Crystals of space group I4mm: minimum direct gap, mean nearest-neighbour distance and density

For 13 crystals of space group I4mm, the minimum direct gap, mean nearest-neighbour distance and density were calculated with rev-vdW-DF2, using VASP, and the results are collected in the table. No calculation enters the mean atomic mass, which follows from the composition given by each formula.

| crystal | mean atomic mass (u) | minimum direct gap (eV) | mean nearest-neighbour distance (Å) | density (g/cm³) |
|---|---|---|---|---|
| HCl | 18 | 5.075 | 1.295 | 1.57 |
| MgGe3O4 | 38 | 2.064 | 2.018 | 4.38 |
| MgGe2SnO4 | 44 | 1.547 | 2.058 | 4.72 |
| ZnGe2SnO4 | 49 | 1.440 | 2.071 | 5.48 |
| TiZnPbO4 | 55 | 0.416 | 2.089 | 6.78 |
| CdGe2SnO4 | 55 | 1.006 | 2.095 | 5.81 |
| MgPb3O4 | 89 | 2.235 | 2.135 | 7.57 |
| GeSn3O4 | 62 | 1.786 | 2.150 | 6.00 |
| ZnSnPb2O4 | 83 | 1.240 | 2.193 | 7.30 |
| SnPb3O4 | 101 | 1.886 | 2.267 | 8.41 |
| Hg2ICl | 141 | 2.258 | 2.600 | 7.32 |
| BePb4Se4S | 119 | 0.752 | 2.633 | 7.35 |
| ZnPb4Se4S | 124 | 0.726 | 2.771 | 7.59 |

Crystals with a larger mean nearest-neighbour distance tend to have a higher mean atomic mass as well. Compare GeSn3O4 with MgPb3O4: although GeSn3O4 has the larger mean nearest-neighbour distance, 2.150 Å as opposed to 2.135 Å, its mean atomic mass (62 u) is lower than that of MgPb3O4 (89 u). The largest mean nearest-neighbour distance in this set belongs to ZnPb4Se4S (2.771 Å) and the smallest to HCl (1.295 Å).